Calculated volume per atom and density for crystals of space group R3m

For 8 crystals of space group R3m, the table gives volume per atom and density. Everything in it was computed with PBE in VASP 6.6.1. The mean atomic mass doesn't come out of the calculations at all. It is fixed by the formula.

| crystal | mean atomic mass (u) | volume per atom (Å³) | density (g/cm³) |
|---|---|---|---|
| Bi7Sb | 198.1 | 36.4 | 9.03 |
| SrCaTeS | 71.8 | 30.1 | 3.96 |
| Sn4TeSeS6 | 72.8 | 26.1 | 4.63 |
| BaCaNCl | 56.7 | 23.7 | 3.98 |
| MgIn3Pt2 | 126.5 | 22.2 | 9.48 |
| MgAl3InCdS8 | 42.1 | 20.5 | 3.41 |
| Al5As2P2N | 36.1 | 19.7 | 3.04 |
| Ti2TaNbCo8 | 70.1 | 12.4 | 9.39 |

Broadly, the crystals with a larger volume per atom are the ones with a higher mean atomic mass, though there are exceptions. A case that breaks the pattern is SrCaTeS. Its volume per atom is larger than that of MgIn3Pt2 (30.1 Å³ vs. 22.2 Å³), and still its mean atomic mass is lower, 71.8 u against 126.5 u for MgIn3Pt2. Of all the crystals listed, Bi7Sb has the largest volume per atom and Ti2TaNbCo8 the smallest volume per atom: 36.4 Å³ and 12.4 Å³, respectively.